The table below lists the defect formation energy and gap between filled and empty levels of 7 point defects in crystals that contain selenium, calculated with PBE+D3(BJ) in GPAW 26.7.0.

| crystal | crystal structure | defect | defect formation energy (eV) | gap between filled and empty levels (eV) |
|---|---|---|---|---|
| W4Se3S5 | P3m1 | Se-on-W antisite (site 3 of 4), cell of 36 atoms | 5.114 | 0.00 |
| W2Mo2Se7S | Cm | Mo vacancy (site 1 of 2), cell of 23 atoms | 5.074 | 0.00 |
| GeSn2Se6 | C2/m | Sn vacancy, cell of 26 atoms | 2.125 | 0.14 |
| HfSeS | P3m1 | S interstitial, cell of 28 atoms | 1.515 | 0.62 |
| In4TeSe2S | P3m1 | Se-on-In antisite (site 3 of 4), cell of 32 atoms | 1.292 | 0.00 |
| Mo4TeSe4S3 | Cm | Te-on-Se antisite (site 4 of 4), cell of 24 atoms | 0.613 | 0.59 |
| Al2SeS | R3m | S interstitial, cell of 29 atoms | -0.995 | 1.40 |

Of the crystals listed, the Se-on-W antisite in W4Se3S5 has the highest defect formation energy, at 5.114 eV, while the S interstitial in Al2SeS has the lowest, at -0.995 eV. As a rule, though not without exceptions, a higher defect formation energy goes together with a smaller gap between filled and empty levels in this table. Compare the Sn vacancy in GeSn2Se6 with the Se-on-In antisite in In4TeSe2S. The defect formation energy is 2.125 eV for the Sn vacancy in GeSn2Se6 and 1.292 eV for the Se-on-In antisite in In4TeSe2S, so it is higher for the Sn vacancy in GeSn2Se6, yet the gap between filled and empty levels of the Sn vacancy in GeSn2Se6, 0.14 eV, is larger than the 0.00 eV of the Se-on-In antisite in In4TeSe2S.